# Crystals of space group I4/m: calculated density, mean nearest-neighbour distance and formation energy

For 18 crystals of space group I4/m, the density, mean nearest-neighbour distance and formation energy were calculated with SevenNet-l3i5 using SevenNet 0.13.0 and are given below. Only the chemical formula is needed for the mean atomic mass, so it is not a result of the calculations.

| crystal | density (g/cm³) | mean atomic mass (u) | mean nearest-neighbour distance (Å) | formation energy (eV/atom) |
|---|---|---|---|---|
| Hf5Se4 | 10.197 | 134.26 | 2.7589 | -1.0143 |
| Pb5TeS4 | 7.462 | 129.18 | 2.9549 | -0.4924 |
| Pd4W | 13.331 | 121.90 | 2.7180 | -0.1097 |
| TaPb2BiO6 | 9.710 | 90.03 | 2.1699 | -1.7188 |
| Ta4C5 | 11.838 | 87.09 | 2.1912 | -0.2431 |
| Zr5Se4 | 6.254 | 85.78 | 2.7733 | -1.1809 |
| Hf4CrN5 | 12.160 | 83.60 | 2.2354 | -1.4705 |
| NbPb2BiO6 | 8.755 | 81.23 | 2.1778 | -1.6077 |
| Ba2SnPbO6 | 7.411 | 69.66 | 2.2536 | -1.9299 |
| Ti5Se4 | 5.537 | 61.69 | 2.5827 | -1.0923 |
| CoNi4 | 9.013 | 58.74 | 2.4758 | 0.0024 |
| Sr2ZrHfO6 | 6.346 | 54.09 | 2.1982 | -3.3126 |
| Ca2NbBiO6 | 5.479 | 47.80 | 2.1373 | -2.3295 |
| La2AlGaO6 | 6.733 | 47.05 | 2.0434 | -2.9871 |
| Sr2NbRuO6 | 5.910 | 46.52 | 2.1437 | -2.3637 |
| Ca2ZrHfO6 | 5.523 | 44.59 | 2.1587 | -3.2620 |
| Sr2ZrTiO6 | 5.120 | 41.03 | 2.1264 | -3.1811 |
| Mg4ZnO5 | 4.126 | 24.26 | 2.1197 | -2.4252 |

As a tendency, the mean atomic mass is higher for the crystals with a higher density. The tendency fails for Hf4CrN5 and Pb5TeS4. Although Hf4CrN5 has the higher density, 12.160 g/cm³ against 7.462 g/cm³, its mean atomic mass of 83.60 u is lower than the 129.18 u of Pb5TeS4. The lower density of Pb5TeS4 comes from its volume per atom of 28.7 Å³, compared with 11.4 Å³ for Hf4CrN5. This outweighs its heavier atoms. Of the crystals in the table, 10 contain oxygen. Their mean density is 6.511 g/cm³, while the others average 9.474 g/cm³. Pd4W shows the highest density in the table, 13.331 g/cm³, while Mg4ZnO5 shows the lowest, 4.126 g/cm³.